This table collects the calculated gap between filled and empty levels, change in volume per atom and distance to the site's neighbours of 13 tellurium-doped crystals that contain sulfur. All values come from r2SCAN+D3(BJ) calculations carried out in the unnamed plane-wave code.

| crystal | crystal structure | defect | gap between filled and empty levels (eV) | change in volume (%) | mean distance to neighbours (Å) |
|---|---|---|---|---|---|
| WSeS | C2/m | Te-doped, cell of 24 atoms | 1.091 | 1.86 | 2.7059 |
| Mo2SBr2 | Cmcm | Te-doped, cell of 30 atoms | 0.071 | 0.72 | 2.7717 |
| In2S3 | R-3c | Te-doped, cell of 40 atoms | 0.000 | 1.60 | 2.6784 |
| InSbS | C2/m | Te-doped, cell of 36 atoms | 1.251 | 1.80 | 2.8570 |
| HfS3 | P2_1/m | Te-doped, cell of 32 atoms | 1.182 | 2.52 | 2.8372 |
| GeS2 | P4_2/nmc | Te-doped, cell of 24 atoms | 0.656 | 3.61 | 2.5426 |
| HfSnSe2S2 | P3m1 | Te-doped, cell of 24 atoms | 0.633 | 2.00 | 2.8490 |
| Ga3Se2S | P3m1 | Te-doped, cell of 36 atoms | 1.366 | 1.43 | 2.6063 |
| ZrS2 | CdI2 type | Te-doped, cell of 27 atoms | 0.930 | 3.00 | 2.8858 |
| GaS | R-3m | Te-doped, cell of 52 atoms | 1.988 | 1.97 | 2.5972 |
| SnS2 | P6_3mc | Te-doped, cell of 54 atoms | 1.131 | 0.47 | 2.6560 |
| WS2 | P6_3/mmc | Te-doped, cell of 24 atoms | 0.114 | 3.56 | 2.5429 |
| As2S3 | P2_1/c | Te-doped, cell of 40 atoms | 2.007 | 1.66 | 2.6301 |

Within this set of crystals, the distance to the site's neighbours cannot be read off from the gap between filled and empty levels. The distance to the site's neighbours ranges from 2.5426 Å for Te-doped GeS2 to 2.8858 Å for Te-doped ZrS2.